# Calculated Fermi velocity and density of states near the Fermi level of crystals that contain copper

For 17 crystals that contain copper, the Fermi velocity and density of states near the Fermi level were calculated with LDA, using GPAW, and are summarised in the table. All calculations were performed on structures relaxed with PBEsol.

```json
[
  {"crystal": "Sc2CuSn", "structure": "F-43m", "mean Fermi velocity (×10⁵ m/s)": 1.456, "DOS within 0.2 eV of the Fermi level (states/eV per atom)": 1.94},
  {"crystal": "Ti3Cu", "structure": "Cu3Au type", "mean Fermi velocity (×10⁵ m/s)": 1.713, "DOS within 0.2 eV of the Fermi level (states/eV per atom)": 1.66},
  {"crystal": "TiCuIrW", "structure": "P4mm", "mean Fermi velocity (×10⁵ m/s)": 2.269, "DOS within 0.2 eV of the Fermi level (states/eV per atom)": 0.80},
  {"crystal": "TiNiCuW", "structure": "P4mm", "mean Fermi velocity (×10⁵ m/s)": 2.605, "DOS within 0.2 eV of the Fermi level (states/eV per atom)": 0.75},
  {"crystal": "TiCuAgW", "structure": "P4mm", "mean Fermi velocity (×10⁵ m/s)": 2.655, "DOS within 0.2 eV of the Fermi level (states/eV per atom)": 0.99},
  {"crystal": "LaCu2", "structure": "P6/mmm", "mean Fermi velocity (×10⁵ m/s)": 5.436, "DOS within 0.2 eV of the Fermi level (states/eV per atom)": 0.61},
  {"crystal": "NbCu", "structure": "R-3m", "mean Fermi velocity (×10⁵ m/s)": 5.449, "DOS within 0.2 eV of the Fermi level (states/eV per atom)": 0.84},
  {"crystal": "In2CuRh", "structure": "P4/mmm", "mean Fermi velocity (×10⁵ m/s)": 5.678, "DOS within 0.2 eV of the Fermi level (states/eV per atom)": 0.46},
  {"crystal": "Cu2AgPt", "structure": "Pmm2", "mean Fermi velocity (×10⁵ m/s)": 6.751, "DOS within 0.2 eV of the Fermi level (states/eV per atom)": 0.36},
  {"crystal": "Al2CuRh", "structure": "P4/mmm", "mean Fermi velocity (×10⁵ m/s)": 7.160, "DOS within 0.2 eV of the Fermi level (states/eV per atom)": 0.29},
  {"crystal": "Li2CuBi", "structure": "Heusler", "mean Fermi velocity (×10⁵ m/s)": 7.350, "DOS within 0.2 eV of the Fermi level (states/eV per atom)": 0.33},
  {"crystal": "AlCu", "structure": "P3m1", "mean Fermi velocity (×10⁵ m/s)": 7.410, "DOS within 0.2 eV of the Fermi level (states/eV per atom)": 0.31},
  {"crystal": "Cu2AgPt", "structure": "I-4m2", "mean Fermi velocity (×10⁵ m/s)": 7.938, "DOS within 0.2 eV of the Fermi level (states/eV per atom)": 0.34},
  {"crystal": "AlCu2Pt", "structure": "I-4m2", "mean Fermi velocity (×10⁵ m/s)": 7.969, "DOS within 0.2 eV of the Fermi level (states/eV per atom)": 0.33},
  {"crystal": "CuPtSn2", "structure": "P-3m1", "mean Fermi velocity (×10⁵ m/s)": 9.103, "DOS within 0.2 eV of the Fermi level (states/eV per atom)": 0.37},
  {"crystal": "AlCu", "structure": "P4/mmm", "mean Fermi velocity (×10⁵ m/s)": 9.678, "DOS within 0.2 eV of the Fermi level (states/eV per atom)": 0.33},
  {"crystal": "InCuAuSn", "structure": "P3m1", "mean Fermi velocity (×10⁵ m/s)": 10.605, "DOS within 0.2 eV of the Fermi level (states/eV per atom)": 0.33}
]
```

A higher density of states near the Fermi level mostly goes with a lower Fermi velocity. One departure from this is found for CuPtSn2 compared with Al2CuRh. The density of states near the Fermi level is higher for CuPtSn2 (0.37 states/eV per atom against 0.29 states/eV per atom), but the Fermi velocity is higher (9.103 ×10⁵ m/s against 7.160 ×10⁵ m/s). A mean density of states near the Fermi level of 1.05 states/eV per atom is obtained for the 4 crystals that contain titanium, compared with 0.53 states/eV per atom for the rest. Of the crystals listed, Sc2CuSn has the highest density of states near the Fermi level, at 1.94 states/eV per atom, and Al2CuRh the lowest, at 0.29 states/eV per atom.